Notes on films with (11-20) faces: electron affinity and band gap

Below are 9 films with (11-20) faces. For each, the electron affinity and band gap were calculated with r2SCAN+D3(BJ), using GPAW. The crystal structures had been relaxed beforehand with PBE.

```
crystal,crystal structure,film,electron affinity (eV),band gap (eV)
AlH3(11-20),R-3c,4.5 Å,3.2,3.56
Al2CS(11-20),R3m,3.5 Å,2.8,2.22
GaInAsP(11-20),P3m1,4.1 Å,3.6,2.16
GaAlN2(11-20),P3m1,4.8 Å,3.7,1.94
AlGaSbAs(11-20),P3m1,8.5 Å,3.9,1.44
Ga2S3(11-20),R-3c,9.3 Å,5.6,1.02
AlB2AsP2(11-20),P3m1,8.7 Å,4.6,0.75
GaIn2As3(11-20),P3m1,6.4 Å,4.5,0.74
InN(11-20),wurtzite,9.0 Å,4.9,0.56
```

Among these crystals, the band gap of AlH3(11-20) is largest, namely 3.56 eV. That of InN(11-20) is smallest, namely 0.56 eV. An inverse trend is visible. Crystals with a larger band gap mostly show a smaller electron affinity.

Not every pair follows this. Ga2S3(11-20) has a band gap of 1.02 eV, and GaIn2As3(11-20) one of 0.74 eV. The electron affinity of Ga2S3(11-20) is larger, however, at 5.6 eV compared with 4.5 eV. Of the crystals listed, 5 contain aluminium. Their mean band gap is 1.98 eV. The mean for the remainder is 1.12 eV.